# Computed volume per atom, maximum zone-centre phonon frequency without LO shift and minimum optical phonon frequency for crystals of space group I4_1md

We calculated the volume per atom, maximum zone-centre phonon frequency without LO shift and minimum optical phonon frequency of 19 crystals of space group I4_1md using PET-OMat-S as implemented in UPET 0.3.1. The table below collects the values.

```
crystal  volume per atom (Å³)  max. phonon at Γ, no LO shift (cm⁻¹)  min. optical phonon at Γ (cm⁻¹)
TiMoSi                  16.35                                   394                           −148.4
LaAlPb                  28.44                                   288                            −68.9
Ti2TeS2                 22.60                                   370                            −66.8
LiAlGe                  20.74                                   380                             37.9
LaInAs                  28.51                                   172                             40.5
TaNbO4                  12.19                                   715                             77.4
ScTaO4                  12.16                                   812                             89.8
WMoC                    12.64                                   718                             94.6
WAs                     16.52                                   267                             98.1
LaAlSi                  22.93                                   408                            103.7
TaAs                    17.64                                   254                            122.1
MoSnO4                  12.28                                   694                            123.9
HfNbCN                  11.68                                   609                            127.8
ZrNbCN                  11.89                                   603                            132.2
VMnN                    10.58                                   644                            135.3
NbAs                    17.87                                   269                            144.4
TiNbCN                  10.63                                   637                            164.1
NbP                     16.15                                   365                            177.8
NbN                     11.12                                   556                            201.7
```

The maximum zone-centre phonon frequency without LO shift and the volume per atom tended to move in opposite directions in this table. The tendency did not hold for WMoC and NbN. Although WMoC had the higher maximum zone-centre phonon frequency without LO shift, 718 cm⁻¹ against 556 cm⁻¹, its volume per atom was larger (12.64 Å³ against 11.12 Å³). Averaged over the 3 crystals that contain oxygen, the maximum zone-centre phonon frequency without LO shift came to 740 cm⁻¹. For the others it was 433 cm⁻¹.

The phonon table followed the usual practice of writing imaginary frequencies as negative numbers. Wherever one appeared, it indicated that the structure was not stable in this form.